The elastic constant C33, formation energy and density given here for 9 crystals of space group P-4m2 are computed values. They come from SevenNet-0+D3(BJ) calculations carried out with SevenNet 0.13.0.

```
crystal   C33 (GPa)  formation energy (eV/atom)  density (g/cm³)
In2BiAs        55.8                     -0.0012              6.4
In2BiSb        50.9                      0.0369              6.3
Ga4BiSb3       62.6                     -0.0428              6.0
In4BiSb3       52.4                      0.0007              6.0
Al2BiAs        71.4                     -0.1018              5.2
Al4BiSb3       70.3                     -0.0252              4.7
CuAgCl2        66.2                     -0.4618              4.5
Al2SbAs        88.7                     -0.2511              4.1
Al2AsP        126.8                     -0.5120              3.1
```

The elastic constant C33 of Al2AsP is the highest in this set, at 126.8 GPa. At the other end, In2BiSb has an elastic constant C33 of 50.9 GPa. Crystals with a higher density tend to have a lower elastic constant C33. The trend is not strict. Compare Al2BiAs with CuAgCl2. The density is 5.2 g/cm³ for Al2BiAs and 4.5 g/cm³ for CuAgCl2. The elastic constant C33, however, is 71.4 GPa for Al2BiAs and 66.2 GPa for CuAgCl2, so that of Al2BiAs is higher. Averaged over the 6 crystals that contain bismuth, the elastic constant C33 is 60.6 GPa. Averaged over the rest, it is 93.9 GPa. The series Al4BiSb3 70.3 GPa, Ga4BiSb3 62.6 GPa, In4BiSb3 52.4 GPa differs only in one element, taken from successive rows of one group. Each step down the group lowers the elastic constant C33.